For 8 barium vacancies, I calculated the maximum shift of a host atom and outward shift of the neighbours with PBEsol in VASP 6.6.1, and the results are in the table below.

| crystal | crystal structure | defect | max. shift of a host atom (Å) | mean outward shift of neighbours (Å) |
|---|---|---|---|---|
| Ba2TiSnO6 | Fm-3m | Ba vacancy, cell of 29 atoms | 0.089 | 0.05 |
| Ba2ZnWO6 | Fm-3m | Ba vacancy, cell of 39 atoms | 0.066 | 0.06 |
| BaTiO3 | P4mm | Ba vacancy, cell of 29 atoms | 0.098 | 0.04 |
| Ba3Sr | P6_3/mmc | Ba vacancy, cell of 23 atoms | 0.086 | -0.02 |
| BaTe2 | I4/mcm | Ba vacancy, cell of 23 atoms | 0.116 | -0.06 |
| BaInAuAs2 | P3m1 | Ba vacancy, cell of 29 atoms | 0.077 | -0.01 |
| BaNi2P4 | I4/mmm | Ba vacancy, cell of 27 atoms | 0.093 | -0.01 |
| Ba2Ag2CS | P-6m2 | Ba vacancy, cell of 23 atoms | 0.794 | -0.32 |

There is a tendency for a larger maximum shift of a host atom to come with a smaller outward shift of the neighbours. Compare the Ba vacancy in BaTiO3 with the Ba vacancy in Ba3Sr. The maximum shift of a host atom of the Ba vacancy in BaTiO3 is larger (0.098 Å against 0.086 Å), and still its outward shift of the neighbours of 0.04 Å is larger than that of the Ba vacancy in Ba3Sr, which is -0.02 Å. Comparing the Ba vacancy in Ba2TiSnO6 with the Ba vacancy in BaInAuAs2 also breaks the pattern. With 0.089 Å, the Ba vacancy in Ba2TiSnO6 has the larger maximum shift of a host atom of the two (against 0.077 Å for the Ba vacancy in BaInAuAs2), while its outward shift of the neighbours of 0.05 Å is larger than the -0.01 Å of the Ba vacancy in BaInAuAs2. The largest outward shift of the neighbours belongs to the Ba vacancy in Ba2ZnWO6 (0.06 Å), while the Ba vacancy in Ba2Ag2CS has the smallest (-0.32 Å).